I ran r2SCAN+rVV10 calculations in the unnamed code for 13 crystals of the CdI2 type, and the table below gives the minimum direct gaps that came out of them. The mean atomic mass follows from the formula of each crystal and is not one of the calculated results.

| crystal | minimum direct gap (eV) | mean atomic mass (u) |
|---|---|---|
| SiO2 | 7.5 | 20.03 |
| BeI2 | 3.4 | 87.60 |
| CdI2 | 3.1 | 122.07 |
| CeO2 | 2.7 | 57.37 |
| PbI2 | 2.6 | 153.67 |
| SnS2 | 2.2 | 60.94 |
| ZrS2 | 1.8 | 51.78 |
| CoBr2 | 1.6 | 72.91 |
| SnSe2 | 1.5 | 92.22 |
| ZrSe2 | 1.3 | 83.06 |
| PtS2 | 1.1 | 86.40 |
| TiS2 | 0.6 | 37.33 |
| TeS2 | 0.5 | 63.91 |

No crystal in the table has a minimum direct gap above that of SiO2, which is 7.5 eV, or below that of TeS2, which is 0.5 eV. I looked for a link between the minimum direct gap and the mean atomic mass, but within this table there is none that stands out. Averaged over the 5 crystals that contain sulfur, the minimum direct gap is 1.2 eV, compared with 3.0 eV for the rest.